# Density, mean nearest-neighbour distance and elastic constant C33 of crystals of space group P-6

Calculations with PBEsol in VASP gave the density, mean nearest-neighbour distance and elastic constant C33 of the 6 crystals of space group P-6 listed here. The mean atomic mass was not a result of the calculations. It followed directly from the formula.

| crystal | density (g/cm³) | mean atomic mass (u) | mean nearest-neighbour distance (Å) | C33 (GPa) |
|---|---|---|---|---|
| Ca3Ag3SbP2 | 5.58 | 69.73 | 2.773 | 119.9 |
| La2Br3F3 | 5.61 | 71.82 | 2.697 | 104.2 |
| La2Br3Cl3 | 4.66 | 77.99 | 2.980 | 66.1 |
| Ca3Ag3BiP2 | 6.22 | 79.42 | 2.787 | 114.5 |
| Pd6SiGe2 | 10.33 | 90.21 | 2.479 | 180.0 |
| Ta2WN3 | 14.69 | 97.96 | 2.067 | 626.9 |

Mean nearest-neighbour distance and elastic constant C33 tended to move in opposite directions: where the mean nearest-neighbour distance was larger, the elastic constant C33 was mostly lower. Against this tendency, the elastic constant C33 of Ca3Ag3SbP2 (119.9 GPa) was higher than that of La2Br3F3 (104.2 GPa), even though its mean nearest-neighbour distance was larger (2.773 Å against 2.697 Å). Ta2WN3 had the highest elastic constant C33 in the table (626.9 GPa), and La2Br3Cl3 had the lowest elastic constant C33 (66.1 GPa).